# Surface energy and mean nearest-neighbour distance for films with (100) faces that contain silicon

The table gives surface energy and mean nearest-neighbour distance for 7 films with (100) faces that contain silicon, calculated with MACE-MPA-0 in MACE.

```
crystal,crystal structure,film,surface energy (J/m²),mean nearest-neighbour distance (Å)
CaLi2SiO4(100),I-42m,12.6 Å,1.045,1.8160
Li2CdSiO4(100),C2/m,19.2 Å,0.497,1.9156
ThFe2SiC(100),Cmcm,7.7 Å,1.810,2.0694
Co2Si(100),Pnma,7.2 Å,2.329,2.3110
TiTaCo2Si2(100),Pmn2_1,3.6 Å,2.436,2.3584
Ru2Si(100),Pnma,7.9 Å,2.413,2.4491
ZrTaIr2Si2(100),Pmn2_1,7.8 Å,2.575,2.4899
```

The lowest surface energy is that of Li2CdSiO4(100), 0.497 J/m². The highest is that of ZrTaIr2Si2(100), 2.575 J/m². A larger mean nearest-neighbour distance tends to go with a higher surface energy, though not in every case. Li2CdSiO4(100) goes against this. Its mean nearest-neighbour distance is larger than that of CaLi2SiO4(100) (1.9156 Å against 1.8160 Å), yet its surface energy is lower (0.497 J/m² against 1.045 J/m²).